Below are calculated values for 6 crystals that contain oxygen. The table gives the band gap on the k-point mesh and maximum atomic spin moment, computed with r2SCAN in VASP 6.6.1. The structures used here were relaxed with PBE+U before these calculations were made. Zero stands for any gap under 0.1 eV. The formula alone gives the mean atomic mass. No calculation was needed for it.

```json
[
  {"crystal": "MnPb4As3O13 (R3m)", "gap on the k-point mesh (eV)": 0.00, "max. spin moment of an atom (μB)": 3.79, "mean atomic mass (u)": 62.69},
  {"crystal": "Cd4CoO5 (C2/m)", "gap on the k-point mesh (eV)": 0.00, "max. spin moment of an atom (μB)": 2.69, "mean atomic mass (u)": 58.86},
  {"crystal": "Ba2Co3O5 (Immm)", "gap on the k-point mesh (eV)": 0.62, "max. spin moment of an atom (μB)": 2.48, "mean atomic mass (u)": 53.15},
  {"crystal": "Cs3V3C2O12 (P-62m)", "gap on the k-point mesh (eV)": 0.00, "max. spin moment of an atom (μB)": 0.87, "mean atomic mass (u)": 38.38},
  {"crystal": "RbVAlO4 (Cm)", "gap on the k-point mesh (eV)": 0.69, "max. spin moment of an atom (μB)": 0.89, "mean atomic mass (u)": 32.48},
  {"crystal": "NaLiCo2O3 (P2_12_12_1)", "gap on the k-point mesh (eV)": 0.87, "max. spin moment of an atom (μB)": 2.50, "mean atomic mass (u)": 27.97}
]
```

The band gap on the k-point mesh and the mean atomic mass tend to move in opposite directions. A larger band gap on the k-point mesh usually comes with a lower mean atomic mass. Compare Ba2Co3O5 with Cs3V3C2O12. The band gap on the k-point mesh is 0.62 eV for Ba2Co3O5 and 0.00 eV for Cs3V3C2O12. The mean atomic mass is 53.15 u for Ba2Co3O5 and 38.38 u for Cs3V3C2O12, so it is higher for the crystal with the larger band gap on the k-point mesh.